Calculated quantities: maximum gap near the Fermi level and distance to the site's neighbours. Set: 8 point defects in crystals that contain oxygen. Method: PBEsol. Program: VASP.

| crystal | crystal structure | defect | max. gap near the Fermi level (eV) | mean distance to neighbours (Å) |
|---|---|---|---|---|
| BeO | P4_2/mnm | Zn-doped, cell of 32 atoms | 5.837 | 1.899 |
| TiO2 | P6_222 | 5.56% Br | 3.384 | 2.481 |
| K2CdSe2O6 | R-3m | 25% Sr | 3.127 | 2.865 |
| HfO2 | P2_1/c | Ti-doped, cell of 24 atoms | 2.944 | 2.080 |
| AlGaO3 | Cm | 25% Sn | 2.213 | 2.159 |
| Sr2TiO4 | I4/mmm | 5% Se | 1.499 | 2.563 |
| Mg2ZnCdO4 | Pm | 12.5% Bi | 1.484 | 2.260 |
| SnO2 | rutile | 6.25% Ge | 0.517 | 2.451 |

- The values of distance to the site's neighbours and maximum gap near the Fermi level in the table are not related in a clear way.
- The largest maximum gap near the Fermi level in the table belongs to Zn-doped BeO (5.837 eV), the smallest to SnO2 with 6.25% Ge (0.517 eV).
- TiO2 with 5.56% Br and SnO2 with 6.25% Ge have nearly the same distance to the site's neighbours (2.481 Å and 2.451 Å) but clearly different maximum gaps near the Fermi level (3.384 eV and 0.517 eV).